For 6 films that contain tungsten I calculated the band gap and ionisation energy with PBE, using SIESTA, and collected the results below. Structures: relaxed earlier with PBEsol, then used as they were.

```
crystal,crystal structure,film,band gap (eV),ionisation energy (eV)
WSiO4(110),I4_1md,8.7 Å,0.4,4.7
RuWO4(001),P-42_1m,5.7 Å,0.4,5.1
TiWO5(100),Pmn2_1,5.7 Å,1.6,6.8
MnWO4(001),P2/c,5.0 Å,1.8,5.6
WO3(100),P4/ncc,5.3 Å,2.5,8.2
WPbO4(001),I4_1/a,11.9 Å,2.9,6.9
```

As a rule, though with exceptions, the ionisation energy is higher where the band gap is larger. MnWO4(001) and TiWO5(100) go against this. MnWO4(001) has the larger band gap of the two (1.8 eV against 1.6 eV), yet its ionisation energy is lower: 5.6 eV against 6.8 eV.